## Calculated volume per atom, band gap and effective hole mass across crystals that contain lead

Here we have 15 crystals that contain lead. Their volume per atom, band gap and effective hole mass were computed with r2SCAN+rVV10, using the unnamed code. The formula alone gives the mean atomic mass, so that column does not depend on the calculations.

```
crystal,mean atomic mass (u),volume per atom (Å³),band gap (eV),hole mass (mₑ)
Pb3TeS2 (I4/mmm),135.6,29.1,0.399,0.153
Pb2SeS (P4/nmm),131.4,27.6,0.536,0.135
PbS (rock salt),119.6,26.2,0.585,0.138
Cs2GePbI6 (Fm-3m),130.7,44.7,1.014,0.088
PbS (Cmcm),119.6,25.8,1.328,0.226
SnPbBr4 (P4/nmm),107.6,30.3,1.432,1.106
SrPb3O4 (Pm),96.7,18.1,2.217,0.975
BaTi2PbO6 (I4mm),53.6,12.7,2.297,0.883
Cs2MgPbBr6 (Pmm2),97.7,36.1,2.340,0.220
La2SnPbO6 (R-3),70.0,15.7,2.469,1.674
La2HfPbO6 (R-3),76.0,15.9,2.512,0.897
ZrHf2Pb3O9 (P-3m1),80.9,14.1,2.872,0.505
Zr2TiPb3O9 (Amm2),66.4,13.8,2.996,0.563
BaCaWPbO6 (I-4),66.4,14.3,3.089,1.368
CaZr2PbO6 (Cmmm),52.6,13.6,3.352,0.523
```

On the whole, a crystal with a higher mean atomic mass usually has a smaller band gap. The tendency does not hold for ZrHf2Pb3O9 compared with BaTi2PbO6. Although the mean atomic mass of ZrHf2Pb3O9 is higher, at 80.9 u against 53.6 u, its band gap of 2.872 eV is larger than the 2.297 eV of BaTi2PbO6. A mean band gap of 0.712 eV holds for the 4 crystals that contain sulfur, while the rest average 2.417 eV. At one end of the band gap range we find CaZr2PbO6 with 3.352 eV, and at the other end Pb3TeS2 with 0.399 eV.